The values of volume per atom and density below were calculated, not measured. They cover 11 crystals of the CsCl type and were obtained with CHGNet 0.3.0 in the chgnet package. The mean atomic mass is not a result of the calculations. It follows from the formula.

```
crystal  volume per atom (Å³)  density (g/cm³)  mean atomic mass (u)
LiAu                    15.40           10.994                101.95
HfPt                    18.47           16.791                186.79
AlCu                    13.33            5.637                 45.26
CoPd                    13.29           10.330                 82.68
CoMo                    13.40            9.599                 77.44
ZnAu                    16.30           13.366                131.18
ZnAg                    16.14            8.910                 86.62
ZrV                     18.42            6.408                 71.08
HfSb                    22.43           11.114                150.12
ZnCu                    12.95            8.265                 64.46
FeNi                    11.52            8.252                 57.27
```

For the volume per atom, FeNi marks the low end of the table and HfSb the high end. Crystals with a higher mean atomic mass mostly have a larger volume per atom as well. The tendency does not hold for LiAu and ZrV. LiAu has a higher mean atomic mass (101.95 u vs. 71.08 u). Its volume per atom is nonetheless smaller (15.40 Å³ vs. 18.42 Å³). ZnCu likewise runs against the tendency when compared with AlCu. The mean atomic mass of ZnCu is 64.46 u, which is higher than the 45.26 u of AlCu. Its volume per atom, however, is 12.95 Å³ and thus smaller than 13.33 Å³.